The table lists the formation energy, elastic constant C33 and elastic constant C11 of 18 crystals that contain aluminium, calculated with PET-OMat-S in UPET 0.3.1.

| crystal | formation energy (eV/atom) | C33 (GPa) | C11 (GPa) |
|---|---|---|---|
| Al6NiPt (P-6m2) | -0.41 | 199.88 | 128.91 |
| AlGaCo2Cu2Ru2 (P4mm) | -0.01 | 230.24 | 189.94 |
| BeAl2SiAs4 (I-42m) | -0.32 | 119.29 | 112.70 |
| Al3Ag (I4/mmm) | 0.04 | 117.66 | 96.03 |
| V3Al3As8 (R3) | 0.02 | 63.37 | 66.97 |
| Al6CoNi4Pt (P4/mmm) | -0.69 | 210.85 | 205.44 |
| AlFe2Co (P4/mmm) | -0.21 | 245.17 | 165.88 |
| Al2In3Sb4N (R3m) | 0.09 | 91.50 | 56.80 |
| AlGa5Sb6 (R3) | -0.14 | 94.01 | 83.90 |
| Al8SbAs2P5 (R3m) | -0.50 | 148.04 | 129.58 |
| AlCoCu2 (R-3m) | 0.06 | 241.45 | 204.00 |
| AlRh (P3m1) | -0.39 | 324.05 | 230.84 |
| AlGaIn6N8 (P3m1) | -0.20 | 241.30 | 221.88 |
| VAlHN2 (P-6m2) | -0.43 | 656.38 | 288.19 |
| MgZr4AlC2 (P-6m2) | -0.60 | 174.32 | 208.45 |
| Al3AgPtRh (P4mm) | -0.69 | 158.41 | 160.60 |
| Al3Ni2Rh (P4/mmm) | -0.78 | 212.87 | 237.26 |
| AlGaIn3Sb5 (R3m) | -0.11 | 78.40 | 68.03 |

Of all entries, VAlHN2 has the highest elastic constant C33 (656.38 GPa) and V3Al3As8 the lowest elastic constant C33 (63.37 GPa). There is a tendency for the elastic constant C33 to be higher when the elastic constant C11 is higher. The tendency does not hold for MgZr4AlC2 and AlFe2Co. Although MgZr4AlC2 has a higher elastic constant C11 (208.45 GPa against 165.88 GPa), its elastic constant C33 of 174.32 GPa is lower than the 245.17 GPa of AlFe2Co. Al3Ni2Rh and AlCoCu2 also go against the tendency. With 237.26 GPa, Al3Ni2Rh has a higher elastic constant C11 than AlCoCu2 with 204.00 GPa. Its elastic constant C33 is nevertheless lower: 212.87 GPa against 241.45 GPa. For the 3 entries that contain nitrogen, the mean elastic constant C33 comes to 329.73 GPa. The other entries average 174.53 GPa.